Listed here are 6 point defects in crystals that contain indium with their change in volume per atom and distance to the site's neighbours, all calculated at the OFR2 level using VASP.

\begin{tabular}{lrrrr}
\hline
crystal & crystal structure & defect & change in volume (\%) & mean distance to neighbours (Å) \\
\hline
Al4In4Sb3As5 & Cm & 25\% Si & -0.5 & 2.4674 \\
In2SbAs & I-42d & S-doped, cell of 32 atoms & 0.3 & 2.6637 \\
Mg2InAgTe4 & I-42m & Ge-doped, cell of 32 atoms & -0.4 & 2.7424 \\
In2Pt & antifluorite & Mn-doped, cell of 24 atoms & 0.2 & 2.7550 \\
In2TeSe & R-3m & 25\% P & -2.8 & 2.8135 \\
Nb3In & Pm-3n & Hg-doped, cell of 32 atoms & -0.2 & 2.9489 \\
\hline
\end{tabular}

In this table there is no clear relation between distance to the site's neighbours and change in volume per atom. Of these crystals, S-doped In2SbAs has the largest change in volume per atom, at 0.3 %, whilst In2TeSe with 25% P has the smallest change in volume per atom, at −2.8 %.